# Crystals of space group C2/m: net spin moment per atom and band gap on the k-point mesh

The table lists net spin moment per atom and band gap on the k-point mesh for 15 crystals of space group C2/m, calculated with PBE+U in VASP. Zero stands for any gap under 0.1 eV.

| crystal | net moment per atom (μB) | gap on the k-point mesh (eV) |
|---|---|---|
| CrSnBiO5 | 0.0 | 0.91 |
| VCoPb2O6 | 0.0 | 0.57 |
| RbNa7Co2O6 | 0.0 | 1.31 |
| InFe3O6 | 0.0 | 1.95 |
| LaV4Ag3O12 | 0.0 | 0.00 |
| Zn4Fe3CoO8 | 0.1 | 0.85 |
| LiHf2NiF11 | 0.1 | 6.18 |
| BaMn3Fe4O12 | 0.2 | 0.00 |
| NaZr2CoF11 | 0.2 | 3.55 |
| VCd3Fe3O8 | 0.2 | 0.63 |
| Ba2CaV3O9 | 0.2 | 1.19 |
| K2Fe3SnF12 | 0.2 | 1.96 |
| Na3Co2BiO6 | 0.5 | 0.54 |
| GdNb3O9 | 0.5 | 1.70 |
| Gd3FeCo | 4.1 | 0.00 |

The band gaps on the k-point mesh do not follow the net spin moments per atom in any recognisable pattern. Averaged over the 3 crystals that contain fluorine, the band gap on the k-point mesh is 3.90 eV, against 0.80 eV for the rest.